Results for crystals that contain iridium: volume per atom and density

I ran CHGNet 0.3.0 calculations in the chgnet package for 16 crystals that contain iridium, and the table gives their volume per atom and density. The mean atomic mass column is derived from the formulas, not from the calculations.

| crystal | structure | volume per atom (Å³) | mean atomic mass (u) | density (g/cm³) |
|---|---|---|---|---|
| TiIrO4 | Cmmm | 10.99 | 50.7 | 7.7 |
| NbVIr2O8 | Immm | 11.34 | 54.7 | 8.0 |
| Sr3NiIrO6 | R-3c | 13.85 | 55.4 | 6.6 |
| IrWO5 | Amm2 | 13.73 | 65.2 | 7.9 |
| Ba2TaIrO6 | P4/mmm | 14.06 | 74.4 | 8.8 |
| Co3Ir | P6_3/mmc | 11.61 | 92.3 | 13.2 |
| Co2Ir | I4/mmm | 12.00 | 103.4 | 14.3 |
| ZrIr2MoSi2 | Pmc2_1 | 15.30 | 104.6 | 11.4 |
| IrSi | P2_13 | 13.58 | 110.2 | 13.5 |
| IrRu4 | P-3m1 | 14.07 | 119.3 | 14.1 |
| IrRu | CsCl type | 14.64 | 146.6 | 16.6 |
| IrRu | R-3m | 14.24 | 146.6 | 17.1 |
| IrRu | WC type | 14.20 | 146.6 | 17.1 |
| PtIr | P-3m1 | 15.13 | 193.7 | 21.3 |
| PtIr | WC type | 15.09 | 193.7 | 21.3 |
| PtIr | P-6m2 | 15.14 | 193.7 | 21.2 |

The volume per atom is largest for ZrIr2MoSi2 (15.30 Å³) and smallest for TiIrO4 (10.99 Å³). Where the volume per atom is larger, the mean atomic mass is mostly higher too.

The tendency does not hold for ZrIr2MoSi2 and IrRu (CsCl type). With 15.30 Å³ against 14.64 Å³, ZrIr2MoSi2 has the larger volume per atom, but its mean atomic mass, 104.6 u, is lower than that of IrRu (CsCl type), 146.6 u. The mean volume per atom is 15.12 Å³ for the 3 crystals that contain platinum and 13.35 Å³ for all other crystals in the table. A pair with almost equal volume per atom is ZrIr2MoSi2 and PtIr (P-3m1), at 15.30 Å³ and 15.13 Å³. Their mean atomic mass differs clearly, at 104.6 u and 193.7 u.